For 10 films that contain zinc, electron affinity and band gap were calculated with PBE+D3, using SIESTA. The results are tabulated below. The crystal structures used here had been relaxed with PBE.

```
crystal	crystal structure	film	electron affinity (eV)	band gap (eV)
ZnGeP2(110)	I-42d	7.8 Å	4.581	0.72
ZnGeN2(100)	Pna2_1	11.0 Å	4.141	1.11
ZnHgTeS(11-20)	R3m	6.5 Å	3.896	1.44
InGaZnO4(11-20)	R3m	6.7 Å	4.743	1.56
ZnCd2Te3(100)	I-4m2	6.9 Å	3.572	1.64
Zn2Cd3TeSe4(010)	Cm	8.6 Å	3.903	1.67
Zn4CdSe4S(100)	Imm2	6.1 Å	3.720	2.10
MgZnO2(11-20)	P3m1	8.2 Å	3.285	2.17
ZnCdHgS3(010)	Cm	4.1 Å	3.524	2.24
Zn2TeS(11-20)	R3m	4.1 Å	2.592	3.10
```

In most pairs of crystals, the one with the larger electron affinity has the smaller band gap. InGaZnO4(11-20) and ZnGeN2(100) break the pattern. Electron affinity: 4.743 eV for InGaZnO4(11-20), 4.141 eV for ZnGeN2(100). Band gap: 1.56 eV for InGaZnO4(11-20), 1.11 eV for ZnGeN2(100), so the band gap of InGaZnO4(11-20) is larger.